### Crystals that contain selenium: shear modulus and density

For 12 crystals that contain selenium I calculated the shear modulus and density with PBEsol, using VASP, and collected the results below.

| crystal | structure | shear modulus (GPa) | density (g/cm³) |
|---|---|---|---|
| Na2Ag2TeSe | P4mm | 15.2 | 5.64 |
| Zn3Be2Se4S | I-4m2 | 36.4 | 4.78 |
| Zn3CdSe4 | P-4m2 | 24.3 | 5.45 |
| Na2Sb2Te3Se | Pm | 18.4 | 5.30 |
| KTaSe3 | cubic perovskite | 34.6 | 5.90 |
| MgGaInSe4 | R3m | 15.9 | 4.92 |
| Tl2Bi2TeSe3 | Cm | 21.7 | 8.25 |
| Ga2TeSe2 | I4_1md | 16.1 | 5.01 |
| AlCuSe2 | I-42d | 29.5 | 4.83 |
| ZnAlAsSe | R3m | 34.2 | 4.51 |
| Ca2SeO | P4/mmm | 46.0 | 3.59 |
| Mg5TeSe4 | I-4m2 | 14.1 | 3.41 |

Density and shear modulus don't follow each other in any obvious way here.